# Computed Debye temperature, bulk modulus, formation energy and volume per atom of crystals of space group C2/m

Here are 18 crystals of space group C2/m. For each one we give the Debye temperature, bulk modulus, formation energy and volume per atom, calculated with PET-OMAD-S in UPET.

```
crystal        elastic Debye temperature (K)  bulk modulus (GPa)  formation energy (eV/atom)  volume per atom (Å³)
Al3Sn                                    204                63.3                      0.1263                  19.2
Si5Ge                                    496                84.0                      0.0051                  20.4
Al3Cu                                    397                91.1                     -0.0406                  14.7
Cu3AuSn4                                 227                86.4                     -0.1005                  19.3
K4AlAgSn2                                164                14.9                     -0.1472                  34.3
MgSn2Pb3Te6                              186                44.1                     -0.4124                  31.3
TiNb2Al9                                 597               109.8                     -0.4146                  15.6
Pb6Te2SeS3                               182                47.4                     -0.4710                  28.6
CaAs3                                    276                46.1                     -0.5823                  22.2
La2Al2Au6SiSn                            212               102.9                     -0.5865                  19.9
Al2GaCu3S6                               293                78.0                     -0.6115                  18.4
Ta2NbC3                                  519               297.5                     -0.6740                  11.0
MgCuS2                                   356                63.4                     -0.7462                  17.0
Sc2GaBiN4                                501               166.8                     -0.7597                  12.2
Zr6C5                                    601               160.3                     -0.9217                  14.0
YAl2GaN4                                 719               197.3                     -1.0689                  10.1
Na3YIn2S6                                329                47.8                     -1.2233                  21.3
Sc2Al2InN5                               776               203.8                     -1.2570                  10.3
```

The bulk modulus and the volume per atom mostly move in opposite directions here. Where the bulk modulus is higher, the volume per atom is usually smaller. Take La2Al2Au6SiSn and MgCuS2. The bulk modulus of La2Al2Au6SiSn is higher, 102.9 GPa against 63.4 GPa. But its volume per atom is larger, 19.9 Å³ against 17.0 Å³.

The mean bulk modulus is 189.3 GPa for the 3 crystals that contain nitrogen. It is 89.1 GPa for all the others. Of all crystals here, Ta2NbC3 has the highest bulk modulus: 297.5 GPa. K4AlAgSn2 has the lowest bulk modulus: 14.9 GPa.